**Young's modulus, elastic constant C11 and elastic constant C12 for a set of crystals with the rock-salt structure**

The table below lists Young's modulus, elastic constant C11 and elastic constant C12 for 12 crystals with the rock-salt structure, all calculated at the revTPSS level with VASP.

| crystal | Young's modulus (GPa) | C11 (GPa) | C12 (GPa) |
|---|---|---|---|
| InN | 262 | 298.21 | 118 |
| HfN | 412 | 642.31 | 106 |
| ZrN | 387 | 575.19 | 103 |
| ScN | 392 | 426.43 | 98 |
| YAs | 133 | 195.75 | 21 |
| ScSb | 97 | 170.97 | 20 |
| ScBi | 85 | 153.08 | 19 |
| PbS | 79 | 147.07 | 15 |
| YSb | 94 | 158.98 | 14 |
| RbF | 35 | 55.37 | 14 |
| PbSe | 72 | 135.36 | 11 |
| PbTe | 63 | 120.18 | 4 |

Crystals with a higher elastic constant C11 mostly have a higher Young's modulus as well, though not in every case. The trend does not hold for ZrN and ScN. Although ZrN has the higher elastic constant C11 (575.19 GPa against 426.43 GPa), its Young's modulus is lower: 387 GPa against 392 GPa. Along PbS 147.07 GPa, PbSe 135.36 GPa, PbTe 120.18 GPa, one element is replaced by the next one down its group, and the elastic constant C11 goes down at each step. Ranked by elastic constant C11, HfN stands at the top with 642.31 GPa and RbF at the bottom with 55.37 GPa. For the rest of the table the mean elastic constant C11 is 142.09 GPa, whereas the 4 crystals that contain nitrogen average 485.53 GPa.